For 8 crystals of space group P321 we calculated the density, formation energy and lattice parameter a with SevenNet-l3i5 in SevenNet, and the table collects those values. Keep in mind that the mean atomic mass comes from the formula, not from the calculations.

| crystal | density (g/cm³) | formation energy (eV/atom) | mean atomic mass (u) | a (Å) |
|---|---|---|---|---|
| SiCO4 | 2.518 | -1.6238 | 17.35 | 4.4498 |
| Si3GeO8 | 2.363 | -2.4876 | 23.74 | 5.1305 |
| SiGeO4 | 2.646 | -2.1867 | 27.45 | 5.1656 |
| LiCu2F6 | 4.224 | -1.7979 | 27.56 | 5.0526 |
| SnSiO4 | 2.928 | -2.0068 | 35.13 | 5.3395 |
| Si3SnC2 | 4.212 | 0.3310 | 37.83 | 5.9562 |
| Mg4Ta2O9 | 5.803 | -2.7110 | 40.21 | 5.2674 |
| Zr3Hf3O2 | 9.739 | -1.3759 | 105.14 | 5.6346 |

- Among these crystals, Zr3Hf3O2 has the highest density, 9.739 g/cm³, while Si3GeO8 has the lowest, 2.363 g/cm³.
- A crystal with a higher mean atomic mass here usually also has a higher density, though it isn't a strict rule.
- Against the trend, Si3GeO8 has a higher mean atomic mass than SiCO4, 23.74 u against 17.35 u, and a density that is lower, 2.363 g/cm³ against 2.518 g/cm³.
- Why is Si3GeO8 less dense than SiCO4 when its atoms are heavier? Because each atom occupies 16.683 Å³, against 11.439 Å³ for SiCO4. Density is mass over volume, so the extra space more than makes up for the extra mass.